Maximum shift of a host atom and maximum gap near the Fermi level of point defects in crystals that contain germanium

Each row of the table is one of 11 point defects in crystals that contain germanium. The columns give the maximum shift of a host atom and maximum gap near the Fermi level. These are results of r2SCAN calculations in VASP.

| crystal | crystal structure | defect | max. shift of a host atom (Å) | max. gap near the Fermi level (eV) |
|---|---|---|---|---|
| Si3GeO8 | C2 | Ge-on-Si antisite (site 1 of 2), cell of 24 atoms | 0.2 | 5.2 |
| Ge2SiN4 | spinel | Si-on-Ge antisite, cell of 28 atoms | 0.1 | 2.2 |
| ZrHf2GeO8 | P2/m | Li interstitial, cell of 25 atoms | 0.3 | 2.9 |
| ZrSi3GeSnN8 | R3m | Ge-on-Si antisite, cell of 28 atoms | 0.1 | 1.5 |
| HfGeO4 | Cmmm | O vacancy (next to 1 Ge and 2 Hf), cell of 23 atoms | 0.5 | 2.3 |
| ZrHfTiGeO8 | I-4 | O vacancy (next to 1 Ti), cell of 23 atoms | 0.2 | 2.6 |
| SiGe | zinc blende | Si vacancy, cell of 31 atoms | 0.1 | 0.3 |
| SiGe3O8 | C2 | O interstitial, cell of 25 atoms | 0.7 | 3.6 |
| Mg3ZnSiGeO8 | P3m1 | O vacancy (site 3 of 4), cell of 27 atoms | 0.1 | 2.9 |
| Si3Ge3N8 | P-6 | Si-on-N antisite (next to 3 Si), cell of 28 atoms | 0.4 | 1.1 |
| GeO2 | P4_12_12 | Ge vacancy, cell of 23 atoms | 0.7 | 1.7 |

The Ge-on-Si antisite in Si3GeO8 has the largest maximum gap near the Fermi level, with 5.2 eV. The Si vacancy in SiGe has the smallest, with 0.3 eV. The maximum shift of a host atom does not tell us much about the maximum gap near the Fermi level here.